## Computed ionisation energy, band gap, electron affinity and layer spacing of sheets that contain iodine

The table lists ionisation energy, band gap, electron affinity and layer spacing for 13 sheets that contain iodine. We compute every value with PBE+D3(BJ), running VASP.

```
crystal                             form  ionisation energy (eV)  band gap (eV)  electron affinity (eV)  layer spacing (Å)
Li4I2O                          2 layers                     6.0          4.540                   1.446               7.57
CuI                turned 180°, I over I                     4.7          1.865                   2.824               7.71
MgI2                 parallel, I over Mg                     6.3          3.437                   2.880               6.87
LaIO                            2 layers                     6.5          3.284                   3.176               9.08
PbI2      turned 180°, I over a deeper I                     6.3          2.451                   3.799               7.04
CdI2      turned 180°, I over a deeper I                     6.2          2.309                   3.937               6.87
HfIN                            3 layers                     5.0          0.940                   4.012              10.39
MgZnI4                          2 layers                     6.2          1.993                   4.169               6.80
InTeI                           2 layers                     5.7          1.156                   4.580               6.85
Sb2SeSI2                        2 layers                     6.0          1.441                   4.581              10.19
TeI                             2 layers                     5.4          0.697                   4.682               7.51
SI2O6                           2 layers                     7.3          1.985                   5.295               4.21
LiIO4                           5 layers                     8.6          1.745                   6.847               3.05
```

If we compare any two crystals, the one with the larger electron affinity most often has the smaller band gap. Not every pair follows it. SI2O6 has an electron affinity of 5.295 eV and HfIN one of 4.012 eV, but the band gap of SI2O6 is 1.985 eV, which is larger than the 0.940 eV of HfIN. The band gap runs from 0.697 eV for TeI up to 4.540 eV for Li4I2O. The electron affinity doesn't separate CuI from MgI2 (2.824 eV against 2.880 eV), but the band gap does: 1.865 eV against 3.437 eV. If we split the table, the 4 crystals that contain oxygen average 2.889 eV in band gap, while the rest average 1.810 eV.